This table gives work function, density of states near the Fermi level and net spin moment per atom for 10 films with (010) faces. None of these values are measured. They come from LDA calculations carried out in SIESTA. All structures used here were first relaxed with PBEsol.

```
crystal,crystal structure,film,work function (eV),DOS within 0.2 eV of the Fermi level (states/eV per atom),net moment per atom (μB)
FeB4(010),Pnnm,7.9 Å,6.0,0.35,0.04
TiVO4(010),Cmmm,13.0 Å,5.5,0.40,0.17
TaCrN2(010),Cm,6.2 Å,3.8,0.58,0.16
CrSb2(010),Pnnm,10.1 Å,4.7,0.73,1.03
TiTaAl3Co(010),Amm2,3.8 Å,3.8,0.78,0.00
MnCoSi(010),Pnma,5.4 Å,4.7,0.81,1.22
NbMnP(010),Pnma,7.1 Å,4.2,0.95,0.41
FeCo(010),Cmme,5.9 Å,5.0,1.09,2.17
NbMn(010),Cmmm,8.9 Å,4.3,1.16,0.26
MnFe2Co2(010),Imm2,3.5 Å,4.6,1.41,2.44
```

Crystals with a larger net spin moment per atom mostly have a higher density of states near the Fermi level as well, though this is a tendency and not a strict rule. The trend does not hold for TiVO4(010) and TiTaAl3Co(010). The net spin moment per atom is 0.17 μB for TiVO4(010) and 0.00 μB for TiTaAl3Co(010), while the density of states near the Fermi level is 0.40 states/eV per atom and 0.78 states/eV per atom respectively, so the density of states near the Fermi level of TiVO4(010) is lower. Of all the crystals listed, MnFe2Co2(010) has the largest net spin moment per atom, at 2.44 μB. The smallest value belongs to TiTaAl3Co(010), at 0.00 μB.